Calculated density, degree of spin polarisation near the Fermi level and formation energy of crystals of space group R-3m

I calculated the density, degree of spin polarisation near the Fermi level and formation energy of 16 crystals of space group R-3m with PBE, using VASP, and collect the results in the table below.

| crystal | density (g/cm³) | degree of spin polarisation (%) | formation energy (eV/atom) |
|---|---|---|---|
| Zr2V3N5 | 6.67 | 5.23 | -1.21 |
| MnCoS2 | 5.05 | 11.12 | -0.29 |
| CrFe3 | 8.33 | 11.34 | 0.16 |
| Ni2Cu5 | 8.90 | 18.08 | 0.01 |
| GdYAs2 | 6.54 | 22.55 | -1.55 |
| Fe2Co4SiSb | 8.43 | 25.44 | -0.15 |
| Mn2InNi4Sb | 8.66 | 27.96 | -0.13 |
| TaCrC2 | 10.57 | 30.58 | -0.24 |
| Co2PtRh | 13.03 | 54.60 | 0.02 |
| PrY | 5.83 | 61.20 | -0.01 |
| In2Co3 | 8.71 | 61.63 | 0.10 |
| MnCuTe2 | 7.00 | 61.81 | -0.04 |
| Co2NiCu | 8.94 | 68.86 | 0.07 |
| Fe3Ni2 | 8.20 | 69.83 | 0.04 |
| VCdN2 | 7.10 | 77.38 | -0.09 |
| TiTaO4 | 7.99 | 95.61 | -2.64 |

Knowing the degree of spin polarisation near the Fermi level of a crystal here gives no clear indication of its formation energy. The degree of spin polarisation near the Fermi level ranges from 5.23 % for Zr2V3N5 to 95.61 % for TiTaO4.